Point defects in crystals that contain nickel: density of states near the Fermi level, distance to the site's neighbours and change in volume per atom

Calculated values (PBE, the unnamed code) of the density of states near the Fermi level, distance to the site's neighbours and change in volume per atom for 8 point defects in crystals that contain nickel follow.

| crystal | crystal structure | defect | DOS within 0.4 eV of the Fermi level (states/eV per atom) | mean distance to neighbours (Å) | change in volume (%) |
|---|---|---|---|---|---|
| CoNiPdPt | Pmmm | 12.5% Al | 1.3 | 2.691 | 0.537 |
| YNi5 | P6/mmm | Ca-doped, cell of 36 atoms | 1.1 | 3.051 | 0.194 |
| Fe2Ni2PdPt3 | Cmmm | 8.33% Au | 0.9 | 2.727 | 0.485 |
| Fe3Co2Ni | P4/mmm | 11.1% Pt | 0.9 | 2.579 | 0.818 |
| NiB | Cmcm | 25% Cu | 0.4 | 2.212 | 3.054 |
| Ni3PtSi4 | Pm | 16.7% Pd | 0.3 | 2.618 | 2.891 |
| NiPdSi2 | P2_1/m | 12.5% Ga | 0.3 | 2.583 | 0.952 |
| CoNi4Si10 | Immm | 12.5% Cu | 0.3 | 2.404 | 1.256 |

The largest change in volume per atom in the table belongs to NiB with 25% Cu (3.054 %), the smallest to Ca-doped YNi5 (0.194 %). As a rule, a larger distance to the site's neighbours goes with a smaller change in volume per atom, though not in every case. The tendency fails for Ni3PtSi4 with 16.7% Pd and Fe3Co2Ni with 11.1% Pt. Although Ni3PtSi4 with 16.7% Pd has the larger distance to the site's neighbours (2.618 Å against 2.579 Å), its change in volume per atom is larger (2.891 % against 0.818 %). Mean change in volume per atom: 0.658 % for the 3 crystals that contain palladium, 1.643 % for the rest.